**Crystals that contain carbon: Fermi velocities**

VASP calculations with rev-vdW-DF2 gave the Fermi velocities of the 14 crystals that contain carbon in the table. The mean atomic mass is taken from the formula, not computed.

```json
[
  {"crystal": "CO (zinc blende)", "mean atomic mass (u)": 14.00, "mean Fermi velocity (×10⁵ m/s)": 4.2},
  {"crystal": "SiC (WC type)", "mean atomic mass (u)": 20.05, "mean Fermi velocity (×10⁵ m/s)": 10.7},
  {"crystal": "GeC (WC type)", "mean atomic mass (u)": 42.32, "mean Fermi velocity (×10⁵ m/s)": 9.7},
  {"crystal": "TiMoC (P3m1)", "mean atomic mass (u)": 51.94, "mean Fermi velocity (×10⁵ m/s)": 2.1},
  {"crystal": "VSiSnC (R3m)", "mean atomic mass (u)": 52.44, "mean Fermi velocity (×10⁵ m/s)": 2.3},
  {"crystal": "HfSiC2 (P-6m2)", "mean atomic mass (u)": 57.65, "mean Fermi velocity (×10⁵ m/s)": 4.7},
  {"crystal": "HfSiC2 (Pmm2)", "mean atomic mass (u)": 57.65, "mean Fermi velocity (×10⁵ m/s)": 5.8},
  {"crystal": "SnGeSiC (P3m1)", "mean atomic mass (u)": 57.86, "mean Fermi velocity (×10⁵ m/s)": 7.4},
  {"crystal": "GePbC2 (P3m1)", "mean atomic mass (u)": 75.96, "mean Fermi velocity (×10⁵ m/s)": 5.3},
  {"crystal": "GeSn2C (P-4m2)", "mean atomic mass (u)": 80.52, "mean Fermi velocity (×10⁵ m/s)": 3.7},
  {"crystal": "Te2C (CdI2 type)", "mean atomic mass (u)": 89.07, "mean Fermi velocity (×10⁵ m/s)": 6.8},
  {"crystal": "SiSnPbC (P3m1)", "mean atomic mass (u)": 91.50, "mean Fermi velocity (×10⁵ m/s)": 7.8},
  {"crystal": "SiSnPbC (R3m)", "mean atomic mass (u)": 91.50, "mean Fermi velocity (×10⁵ m/s)": 8.0},
  {"crystal": "GeSnPbC (P3m1)", "mean atomic mass (u)": 102.64, "mean Fermi velocity (×10⁵ m/s)": 3.4}
]
```

No consistent trend links Fermi velocity and mean atomic mass in these data. The Fermi velocity ranges from 2.1 ×10⁵ m/s for TiMoC to 10.7 ×10⁵ m/s for SiC. Some of these crystals exist only on paper, and calculations of this kind do not show which of them can be made.